We calculated the maximum shift of a host atom and outward shift of the neighbours of 10 point defects in crystals that contain aluminium with GFN1-xTB, using tblite 0.8.0. The values are collected below.

```
crystal      crystal structure                                                      defect  max. shift of a host atom (Å)  mean outward shift of neighbours (Å)
Al3GaAsP3                 Pmm2            As-on-P antisite (site 1 of 3), cell of 32 atoms                            0.1                                  0.05
Al2AsP                  Pmn2_1                          As-on-P antisite, cell of 32 atoms                            0.1                                  0.05
Al2Ga3P5                   R3m                  Ga vacancy (site 1 of 3), cell of 29 atoms                            0.1                                 -0.01
Al4GaAs2P3                 R3m  P-on-As antisite (next to 1 Al and 3 Ga), cell of 30 atoms                            0.1                                 -0.05
Al5GaAs6                  Pmm2           Ga-on-Al antisite (site 3 of 3), cell of 24 atoms                            0.1                                  0.06
Al2GaInP4                   Pm                          P-on-Ga antisite, cell of 32 atoms                            0.3                                 -0.03
Al2InAs2P                 Imm2                         Al-on-In antisite, cell of 30 atoms                            0.3                                 -0.24
Al4GaP5                    R3m            P-on-Al antisite (site 2 of 4), cell of 30 atoms                            0.3                                  0.03
AlIn4P5                    R3m                   P vacancy (site 3 of 5), cell of 29 atoms                            0.6                                 -0.37
Al2Ga2InAs5                R3m                 As vacancy (next to 4 Ga), cell of 29 atoms                            0.8                                 -0.38
```

At the two ends of the outward shift of the neighbours range are the Ga-on-Al antisite in Al5GaAs6, with 0.06 Å, and the As vacancy in Al2Ga2InAs5, with -0.38 Å. There is a general tendency for the outward shift of the neighbours to be smaller in crystals where the maximum shift of a host atom is larger. The tendency does not hold for the P-on-Al antisite in Al4GaP5 and the P-on-As antisite in Al4GaAs2P3. With a maximum shift of a host atom of 0.3 Å against 0.1 Å, the P-on-Al antisite in Al4GaP5 still has an outward shift of the neighbours of 0.03 Å, which is larger than the -0.05 Å of the P-on-As antisite in Al4GaAs2P3. Crystals that contain indium (4 of them) average -0.26 Å in outward shift of the neighbours, compared with 0.02 Å for the remaining entries.